# Calculated change in volume per atom, distance to the site's neighbours and density of states near the Fermi level of boron-doped crystals

This table contains change in volume per atom, distance to the site's neighbours and density of states near the Fermi level of 10 boron-doped crystals. The values come from PBEsol calculations run in VASP.

| crystal | crystal structure | defect | change in volume (%) | mean distance to neighbours (Å) | DOS within 0.4 eV of the Fermi level (states/eV per atom) |
|---|---|---|---|---|---|
| Al2Cu | Immm | B-doped, cell of 27 atoms | -0.98 | 2.7413 | 0.32 |
| ZrHfCN | R3m | B-doped, cell of 28 atoms | 0.81 | 2.3162 | 0.24 |
| Hf2HC | R-3m | B-doped, cell of 28 atoms | 1.06 | 2.2880 | 0.45 |
| ZrTiCN | R3m | B-doped, cell of 32 atoms | 0.69 | 2.2659 | 0.33 |
| HfMoN2 | P-6m2 | B-doped, cell of 36 atoms | 0.74 | 2.2512 | 0.25 |
| TaNb5C6 | R32 | B-doped, cell of 24 atoms | 0.80 | 2.1989 | 0.42 |
| Ti2CN | P4/mmm | B-doped, cell of 32 atoms | 0.65 | 2.1560 | 0.29 |
| Hf2SiC | Imm2 | B-doped, cell of 32 atoms | 0.78 | 2.0685 | 0.65 |
| Si2GeC | P6_3mc | B-doped, cell of 32 atoms | 0.97 | 2.0442 | 0.15 |
| FeSe3C | R-3c | B-doped, cell of 30 atoms | -0.02 | 1.9286 | 0.55 |

The largest change in volume per atom in the table belongs to B-doped Hf2HC (1.06 %), the smallest to B-doped Al2Cu (-0.98 %). Density of states near the Fermi level and change in volume per atom show no consistent connection in these data.